## Properties of crystals of three elements: minimum direct gap and elastic constant C11

The table lists the minimum direct gap and elastic constant C11 of 14 crystals of three elements, as calculated with WC in SIESTA 5.4.2.

| crystal | structure | minimum direct gap (eV) | C11 (GPa) |
|---|---|---|---|
| CsLi3S2 | P-3m1 | 2.9 | 17 |
| LaH2F | P6/mmm | 2.3 | 105 |
| MgZn2Se3 | I-4m2 | 1.7 | 89 |
| TiPb2O4 | I4/mmm | 1.4 | 241 |
| HgPbS2 | P3m1 | 1.2 | 67 |
| B2SbAs | P3m1 | 1.1 | 254 |
| NaSbSe2 | R-3m | 1.0 | 82 |
| LuTeF | R-3m | 0.7 | 107 |
| Pb3Te2S | P-3m1 | 0.6 | 88 |
| Cd3TeS2 | I-4m2 | 0.6 | 83 |
| MgGeAs2 | I-42d | 0.5 | 82 |
| CuAuI2 | P3m1 | 0.5 | 49 |
| ZnHgS2 | P6_3mc | 0.5 | 82 |
| AlGa2Sb3 | I-4m2 | 0.4 | 99 |

The minimum direct gap is largest for CsLi3S2 and smallest for AlGa2Sb3, with values of 2.9 eV and 0.4 eV respectively. Within this set, the elastic constant C11 and the minimum direct gap vary without a clear connection.